Crystals of space group Cmmm: minimum direct gaps

With VASP, the minimum direct gaps were computed at the PBE level for 13 crystals of space group Cmmm, which are collected in the following table. The crystal structures used here had been relaxed beforehand with PBEsol. Unlike the other columns, the mean atomic mass is determined by the composition alone and does not come from the calculations.

| crystal | mean atomic mass (u) | minimum direct gap (eV) |
|---|---|---|
| Si3GeO8 | 24 | 3.9 |
| NaAsF4 | 29 | 3.4 |
| Ta2O5 | 63 | 2.8 |
| Hf3SiO8 | 58 | 2.8 |
| NbInO4 | 45 | 2.1 |
| Nb2O5 | 38 | 2.0 |
| Ba2SrTi3O9 | 43 | 1.9 |
| NbGaO4 | 38 | 1.6 |
| InAsF4 | 44 | 1.5 |
| TiSiO4 | 23 | 1.1 |
| AuAsF4 | 58 | 1.0 |
| GeSnO4 | 43 | 1.0 |
| SiSn2CO8 | 34 | 0.3 |

When the crystals are ordered by minimum direct gap, the values of the mean atomic mass show no clear trend.